A table of crystals of space group R-3m with elastic constant C12, Poisson's ratio, maximum zone-centre phonon frequency without LO shift and Debye temperature

The elastic constant C12, Poisson's ratio, maximum zone-centre phonon frequency without LO shift and Debye temperature below are computed values. We got them with SevenNet-0 in SevenNet 0.13.0, for 15 crystals of space group R-3m.

| crystal | C12 (GPa) | Poisson's ratio | max. phonon at Γ, no LO shift (cm⁻¹) | elastic Debye temperature (K) |
|---|---|---|---|---|
| ScHfC2 | 130 | 0.2580 | 749 | 558 |
| CrMoN2 | 159 | 0.3745 | 662 | 422 |
| ScAuO2 | 77 | 0.3908 | 641 | 278 |
| Mg4ZnO5 | 87 | 0.2609 | 590 | 685 |
| ZrTaCN | 199 | 0.3389 | 534 | 450 |
| KYF4 | 45 | 0.2796 | 427 | 362 |
| ZnCd4O5 | 125 | 0.3796 | 426 | 316 |
| NaBiO2 | 41 | 0.2879 | 392 | 275 |
| Al4AgRhRu2 | 148 | 0.3892 | 295 | 326 |
| Al4AgPtRu2 | 151 | 0.4071 | 281 | 271 |
| LiBiTe2 | 21 | 0.2874 | 220 | 167 |
| DyScTe2 | 35 | 0.3407 | 203 | 193 |
| LuScTe2 | 33 | 0.3487 | 192 | 180 |
| NaPd4Sb2 | 90 | 0.4048 | 171 | 155 |
| CuBiTe2 | 50 | 0.3923 | 121 | 143 |

For the maximum zone-centre phonon frequency without LO shift, the two ends are ScHfC2 at 749 cm⁻¹ and CuBiTe2 at 121 cm⁻¹. Put the maximum zone-centre phonon frequency without LO shift next to the Debye temperature. Mostly, when one goes up, so does the other. But look at ScAuO2 and KYF4. ScAuO2 has the higher maximum zone-centre phonon frequency without LO shift, 641 cm⁻¹ against 427 cm⁻¹. Yet its Debye temperature is lower: 278 K against 362 K. Here's another one. CrMoN2 has the higher maximum zone-centre phonon frequency without LO shift, 662 cm⁻¹ against 590 cm⁻¹ for Mg4ZnO5. But its Debye temperature is lower: 422 K against 685 K. Average the maximum zone-centre phonon frequency without LO shift over the 4 crystals that contain tellurium. You get 184 cm⁻¹. Over the rest, 470 cm⁻¹.